The table below collects the volume per atom, Young's modulus and bulk modulus for 11 crystals of space group P-1. Every value comes from a MACE-MPA-0 calculation carried out in MACE.

\begin{tabular}{lrrr}
\hline
crystal & volume per atom (Å³) & Young's modulus (GPa) & bulk modulus (GPa) \\
\hline
Rb4GeO4 & 22.168 & 25 & 30.98 \\
BiSbP2O10 & 13.755 & 95 & 63.65 \\
Li8WSnO8 & 11.623 & 92 & 65.79 \\
NaLiCu2O4 & 11.080 & 92 & 68.73 \\
Li4SnO4 & 10.882 & 102 & 74.44 \\
SrCaMg2O8 & 12.009 & 104 & 107.86 \\
Li2TiCoO4 & 9.225 & 169 & 125.56 \\
ZrHfCoP & 16.284 & 172 & 138.40 \\
Y2Sc4AlInN8 & 12.155 & 288 & 176.38 \\
SiGeSn2O8 & 10.593 & 287 & 198.91 \\
Nb2RuWO8 & 10.970 & 205 & 231.64 \\
\hline
\end{tabular}

- The Young's modulus is highest for Y2Sc4AlInN8, with 288 GPa, and lowest for Rb4GeO4, with 25 GPa.
- Across the table, crystals with a higher Young's modulus tend to have a higher bulk modulus as well, although the trend is not strict.
- Set against Nb2RuWO8, Y2Sc4AlInN8 breaks the pattern: with 288 GPa its Young's modulus is higher than the 205 GPa of Nb2RuWO8, but with 176.38 GPa its bulk modulus is lower than the 231.64 GPa of Nb2RuWO8.